## Computed mean nearest-neighbour distance and surface energy of selected films with (11-20) faces

Listed below are 10 films with (11-20) faces together with their mean nearest-neighbour distance and surface energy. All values were obtained from PET-OMat-S calculations performed in UPET 0.3.1.

| crystal | crystal structure | film | mean nearest-neighbour distance (Å) | surface energy (J/m²) |
|---|---|---|---|---|
| TaNbCN(11-20) | R3m | 9.5 Å | 2.1347 | 2.5 |
| CoPd(11-20) | R-3m | 8.0 Å | 2.5111 | 1.7 |
| AlGaInN3(11-20) | P3m1 | 4.9 Å | 1.9014 | 1.6 |
| La2MgTiO6(11-20) | R-3 | 11.1 Å | 2.0391 | 0.9 |
| YAl2Ge2(11-20) | P-3m1 | 8.5 Å | 2.6468 | 0.9 |
| GaAlAs2(11-20) | R3m | 10.2 Å | 2.4674 | 0.6 |
| Al3GaInP5(11-20) | R3m | 3.9 Å | 2.3323 | 0.6 |
| AlGaAsN(11-20) | R3m | 5.3 Å | 2.0393 | 0.4 |
| InCuSe2(11-20) | R3m | 6.1 Å | 2.4531 | 0.3 |
| Cd5SeS4(11-20) | R3m | 4.2 Å | 2.4975 | 0.3 |

The surface energy does not follow the mean nearest-neighbour distance in any evident way within this set. CoPd(11-20) and Cd5SeS4(11-20) differ little in the mean nearest-neighbour distance, at 2.5111 Å and 2.4975 Å, but their surface energy, 1.7 J/m² and 0.3 J/m², is distinctly different.